Using CP2K 2026.2, we computed the formation energy, band gap and volume per atom of 6 crystals of space group R-3m at the optB88-vdW level. The results are listed in the table. The mean atomic mass listed in the table is not a calculated quantity but follows directly from the chemical formula.

```
crystal	mean atomic mass (u)	formation energy (eV/atom)	band gap (eV)	volume per atom (Å³)
TiPd	77.1	-0.388	0.0	15.85
W3Mo4	133.6	0.378	0.0	16.37
TaNb	136.9	0.148	0.0	18.81
Ca2N	31.4	-0.941	0.0	23.46
RbBiS2	89.6	-0.994	1.3	29.59
LaTlSe2	125.3	-1.502	1.5	32.69
```

For the majority of entries, a crystal whose formation energy is higher than that of another has a smaller band gap.